## Band gaps in crystals of three elements

Calculated with LDA in VASP: band gaps of 7 crystals of three elements. Structures come from an earlier relaxation with r2SCAN. Mean atomic masses come from the formulas, not from the calculations.

```
crystal	structure	mean atomic mass (u)	band gap (eV)
NaBrO3	P2_13	30.18	4.49
Zr3HfO8	Cmmm	48.35	3.26
HfMoN2	P3m1	75.61	0.00
Hf2N2O	C2/c	80.20	1.96
AlGa2Sb3	C222_1	88.62	0.30
Sr2InPd2	C2/c	100.58	0.00
Nb2W2Mo	Cm	129.89	0.00
```

Of the crystals listed, 3 contain oxygen. For them the band gap averages 3.24 eV. The remaining crystals average 0.07 eV. Crystals with a larger band gap mostly have a lower mean atomic mass. AlGa2Sb3 and HfMoN2 go against this. AlGa2Sb3 has the larger band gap (0.30 eV against 0.00 eV), yet its mean atomic mass is higher: 88.62 u against 75.61 u.

Usually, LDA gives band gaps smaller than those measured.